Formation energy and mean nearest-neighbour distance for crystals that contain tantalum

Calculations with PBE in SIESTA 5.4.2 supplied the formation energy and mean nearest-neighbour distance shown here for 14 crystals that contain tantalum. Only the formula is needed for the mean atomic mass, so it is not a result of the calculations.

```json
[
  {"crystal": "LiTaO3", "structure": "C2/m", "formation energy (eV/atom)": -2.6999, "mean nearest-neighbour distance (Å)": 1.9969, "mean atomic mass (u)": 47.2},
  {"crystal": "TaW3CN3", "structure": "P3m1", "formation energy (eV/atom)": -0.4820, "mean nearest-neighbour distance (Å)": 2.2014, "mean atomic mass (u)": 98.3},
  {"crystal": "Ca2TiTaO6", "structure": "P4/mmm", "formation energy (eV/atom)": -3.0937, "mean nearest-neighbour distance (Å)": 2.1130, "mean atomic mass (u)": 40.5},
  {"crystal": "TaNb4C4N", "structure": "Amm2", "formation energy (eV/atom)": -0.4674, "mean nearest-neighbour distance (Å)": 2.2567, "mean atomic mass (u)": 61.5},
  {"crystal": "TaCu", "structure": "WC type", "formation energy (eV/atom)": 0.2622, "mean nearest-neighbour distance (Å)": 2.7913, "mean atomic mass (u)": 122.2},
  {"crystal": "TiTa3O8", "structure": "P2/m", "formation energy (eV/atom)": -2.7498, "mean nearest-neighbour distance (Å)": 2.0112, "mean atomic mass (u)": 59.9},
  {"crystal": "TaNb2P3", "structure": "P-6m2", "formation energy (eV/atom)": -1.0079, "mean nearest-neighbour distance (Å)": 2.5475, "mean atomic mass (u)": 76.6},
  {"crystal": "Ta3GeSnC3", "structure": "R3m", "formation energy (eV/atom)": 0.3900, "mean nearest-neighbour distance (Å)": 2.1519, "mean atomic mass (u)": 96.3},
  {"crystal": "TaNbRu2O8", "structure": "Immm", "formation energy (eV/atom)": -1.8839, "mean nearest-neighbour distance (Å)": 2.0114, "mean atomic mass (u)": 50.3},
  {"crystal": "TiTaSi2", "structure": "Pmm2", "formation energy (eV/atom)": -0.4086, "mean nearest-neighbour distance (Å)": 2.6724, "mean atomic mass (u)": 71.2},
  {"crystal": "TaNbW2", "structure": "C2/m", "formation energy (eV/atom)": -0.0581, "mean nearest-neighbour distance (Å)": 2.7814, "mean atomic mass (u)": 160.4},
  {"crystal": "Ta3Al3N8", "structure": "P-6", "formation energy (eV/atom)": -1.2355, "mean nearest-neighbour distance (Å)": 1.8855, "mean atomic mass (u)": 52.6},
  {"crystal": "Ta2NbMoP4", "structure": "Pm", "formation energy (eV/atom)": -0.7941, "mean nearest-neighbour distance (Å)": 2.4835, "mean atomic mass (u)": 84.3},
  {"crystal": "LiTa2CuO6", "structure": "R32", "formation energy (eV/atom)": -2.3887, "mean nearest-neighbour distance (Å)": 2.0083, "mean atomic mass (u)": 52.8}
]
```

In general, a larger mean nearest-neighbour distance goes with a higher mean atomic mass in this table. For TiTaSi2 (mean nearest-neighbour distance 2.6724 Å, mean atomic mass 71.2 u) and TaW3CN3 (mean nearest-neighbour distance 2.2014 Å, mean atomic mass 98.3 u), the tendency fails: the larger mean nearest-neighbour distance belongs to TiTaSi2, yet its mean atomic mass is lower. At 2.7913 Å, the mean nearest-neighbour distance of TaCu is the largest listed. Ta3Al3N8 sits at the other end with 1.8855 Å.